In this example, VASP 6.6.1 and AM05 were used to calculate the net spin moment per atom and density of states near the Fermi level for 13 crystals of two elements, and the results are collected in the table below. As a preparation step, all crystal structures were relaxed with PBE.

```
crystal            net moment per atom (μB)  DOS within 0.2 eV of the Fermi level (states/eV per atom)
Fe5Co3 (Im-3m)                        2.304                                                       0.45
Fe5Pt3 (Im-3m)                        1.984                                                       1.40
Fe4As (P-43m)                         1.794                                                       1.10
Fe4N (P-43m)                          1.722                                                       1.30
Fe4C (P-43m)                          1.665                                                       1.01
Fe4C (Pm-3m)                          1.611                                                       1.03
Fe5W3 (Im-3m)                         1.098                                                       1.09
CoPd (C2/m)                           1.098                                                       1.23
Co5Cu3 (P-6m2)                        1.018                                                       0.85
Co2Ru (CdI2 type)                     0.989                                                       1.50
CoCu (P3m1)                           0.798                                                       0.83
Co3N (P6_322)                         0.716                                                       1.25
MnSi (P2_13)                          0.475                                                       0.70
```

Looking down the column, Co2Ru has the highest density of states near the Fermi level in the table (1.50 states/eV per atom), while Fe5Co3 has the lowest (0.45 states/eV per atom). Within this table, knowing the net spin moment per atom of a crystal does not help to predict its density of states near the Fermi level in any clear way.